A comparison of lattice thermal conductivity at 300 K, lattice parameter a, minimum optical phonon frequency and density across crystals of space group Fm-3m that contain oxygen

For 7 crystals of space group Fm-3m that contain oxygen, the lattice thermal conductivity at 300 K, lattice parameter a, minimum optical phonon frequency and density were calculated with r2SCAN using the unnamed code, and the results are gathered in the following table.

```
crystal,lattice thermal conductivity at 300 K (W/(m K)),a (Å),min. optical phonon at Γ (cm⁻¹),density (g/cm³)
Sr6ZrO8,5,10.145,70.01,4.74
Sr6HfO8,5,10.133,70.37,5.31
Sr6TiO8,4,10.024,72.66,4.63
Sr6SnO8,6,10.135,73.56,4.93
Ba2HfTiO6,8,8.164,123.12,7.29
Ba2TiSnO6,8,8.124,126.60,6.66
Ba2TaAlO6,9,7.974,140.56,7.58
```

Of all the crystals listed, Ba2TaAlO6 shows the highest minimum optical phonon frequency (140.56 cm⁻¹), while the lowest minimum optical phonon frequency belongs to Sr6ZrO8 (70.01 cm⁻¹). As a rough tendency, rather than a strict rule, the minimum optical phonon frequency is lower for those crystals whose lattice parameter a is larger.

An exception can be seen in Sr6SnO8 compared with Sr6HfO8, since Sr6SnO8 has a larger lattice parameter a (10.135 Å as opposed to 10.133 Å) but a higher minimum optical phonon frequency (73.56 cm⁻¹ as opposed to 70.37 cm⁻¹). The series Sr6TiO8 72.66 cm⁻¹, Sr6ZrO8 70.01 cm⁻¹, Sr6HfO8 70.37 cm⁻¹ replaces one element by its heavier counterparts in the same group, but the minimum optical phonon frequency does not change monotonically along it. The 4 crystals that contain strontium have a mean minimum optical phonon frequency of 71.65 cm⁻¹, while the remaining ones have a mean of 130.09 cm⁻¹.